The table lists minimum optical phonon frequency and mean nearest-neighbour distance for 11 crystals of space group P-4m2, calculated with SevenNet-0 in SevenNet 0.13.0. The mean atomic mass is not a result of the calculations. It follows directly from the formula.

| crystal | mean atomic mass (u) | min. optical phonon at Γ (cm⁻¹) | mean nearest-neighbour distance (Å) |
|---|---|---|---|
| TiSi2SnO8 | 29 | −106.9 | 1.6648 |
| CaZnO2 | 34 | 185.6 | 2.0965 |
| KVCuN2 | 36 | −166.7 | 2.1354 |
| TiAl2Co2Ni | 46 | 47.5 | 2.3978 |
| ZrHfO4 | 56 | 35.0 | 2.0801 |
| MgZnSe2 | 62 | 77.1 | 2.5227 |
| ZrHf3O8 | 63 | −50.2 | 2.0722 |
| ZrHf3S8 | 74 | 16.9 | 2.5586 |
| MgZnTe2 | 86 | 54.3 | 2.7196 |
| ZrHf3Se8 | 105 | 23.4 | 2.7302 |
| Gd2AuAs4 | 116 | −59.2 | 2.7494 |

For these crystals, the mean nearest-neighbour distance and the minimum optical phonon frequency show no evident connection. CaZnO2 tops the table in minimum optical phonon frequency with 185.6 cm⁻¹, while KVCuN2 comes last with −166.7 cm⁻¹.

One point on the frequencies listed: a negative number marks an imaginary frequency, and that means the crystal is not stable in the structure shown.